Crystals that contain oxygen: density, band gap, volume per atom and minimum optical phonon frequency

For 8 crystals that contain oxygen, the density, band gap, volume per atom and minimum optical phonon frequency were calculated at the HSE06 level using the unnamed plane-wave code. The results are collected in the following table.

| crystal | density (g/cm³) | band gap (eV) | volume per atom (Å³) | min. optical phonon at Γ (cm⁻¹) |
|---|---|---|---|---|
| AlCuO2 (P6_3/mmc) | 5.1 | 3.48 | 10.0 | 71.29 |
| SnPb3O4 (I4mm) | 7.9 | 1.96 | 21.0 | 63.69 |
| PbTiO3 (P4mm) | 7.4 | 3.21 | 13.6 | 99.51 |
| TaAl2N3O (Immm) | 5.8 | 0.00 | 11.9 | -514.04 |
| TiO2 (P4_2/mnm) | 4.3 | 3.44 | 10.3 | 76.37 |
| Sc2TaNbO8 (P2) | 5.9 | 5.37 | 11.6 | 130.31 |
| Li2O (antifluorite) | 2.1 | 6.66 | 7.9 | 451.96 |
| Ti2Pb2O5 (P4/mmm) | 7.8 | 0.00 | 13.9 | -209.94 |

The minimum optical phonon frequency ranges from -514.04 cm⁻¹ for TaAl2N3O to 451.96 cm⁻¹ for Li2O. As a rule, though not without exception, a crystal with a larger band gap also has a higher minimum optical phonon frequency. The trend does not hold for every pair. AlCuO2 has the larger band gap (3.48 eV against 3.21 eV), yet its minimum optical phonon frequency is lower than that of PbTiO3 (71.29 cm⁻¹ against 99.51 cm⁻¹). Negative entries in the phonon table are to be read as imaginary frequencies. An imaginary frequency indicates that the structure, as given, is not stable.